Calculated values (SevenNet-l3i5, SevenNet 0.13.0) of the minimum optical phonon frequency, volume per atom and maximum zone-centre phonon frequency without LO shift for 10 crystals that contain tantalum follow. The mean atomic mass is not a calculated result. It follows from the formula.

| crystal | mean atomic mass (u) | min. optical phonon at Γ (cm⁻¹) | volume per atom (Å³) | max. phonon at Γ, no LO shift (cm⁻¹) |
|---|---|---|---|---|
| TaNbH2O6 (R-3) | 37 | −1477.4 | 9.1 | 1302 |
| TaSn2BiO6 (Fm-3m) | 72 | −219.7 | 15.6 | 798 |
| Y5ScTa2O14 (C2/m) | 49 | −184.5 | 13.2 | 916 |
| ScTaSn2O6 (Pmm2) | 56 | −130.8 | 14.2 | 706 |
| SrCaTa2O6 (P4/mmm) | 59 | −130.2 | 13.2 | 720 |
| TaNbPC (P-6m2) | 79 | −100.2 | 16.9 | 487 |
| TiTaNb3Ru5 (Pm) | 101 | 28.8 | 15.9 | 218 |
| YTaO4 (P4/nbm) | 56 | 37.7 | 12.5 | 767 |
| Ta2NbAs2P (Pm) | 106 | 62.1 | 18.3 | 317 |
| TaWMo2 (F-43m) | 139 | 127.5 | 16.5 | 160 |

Volume per atom ranges from 9.1 Å³ for TaNbH2O6 to 18.3 Å³ for Ta2NbAs2P. On the whole, sorting by mean atomic mass also sorts by volume per atom, with some departures. SrCaTa2O6 and ScTaSn2O6 do not fit. The mean atomic mass is higher for SrCaTa2O6 (59 u against 56 u), while the volume per atom of SrCaTa2O6 is smaller (13.2 Å³ against 14.2 Å³). The mean volume per atom is 13.0 Å³ among the 6 crystals that contain oxygen and 16.9 Å³ among the rest. Negative entries in the phonon table denote imaginary frequencies. An imaginary frequency shows that the structure is not stable in this form.